Table of band gaps for crystals that contain phosphorus

We calculated the band gaps of 8 crystals that contain phosphorus with HSE06 in Quantum ESPRESSO 7.5, and the table summarizes the results. The crystal structures had been relaxed with r2SCAN+rVV10 before these calculations. No calculation was needed for the mean atomic mass, since it follows from the formula.

| crystal | band gap (eV) | mean atomic mass (u) |
|---|---|---|
| B2PN (Pm) | 2.269 | 16.65 |
| CrPS4 (C2/m) | 2.015 | 35.20 |
| B3PN2 (Cmcm) | 1.456 | 15.24 |
| B2PN (Cmm2) | 1.377 | 16.65 |
| B2PN (Amm2) | 0.964 | 16.65 |
| B6P5N (P-62m) | 0.838 | 19.48 |
| B2PN (P-6m2) | 0.698 | 16.65 |
| B3P2N (Cmcm) | 0.343 | 18.06 |

Of all the crystals listed, B2PN (Pm) has the largest band gap, at 2.269 eV. The smallest value belongs to B3P2N, at 0.343 eV. For this set of crystals, the mean atomic mass does not follow the band gap in any obvious way.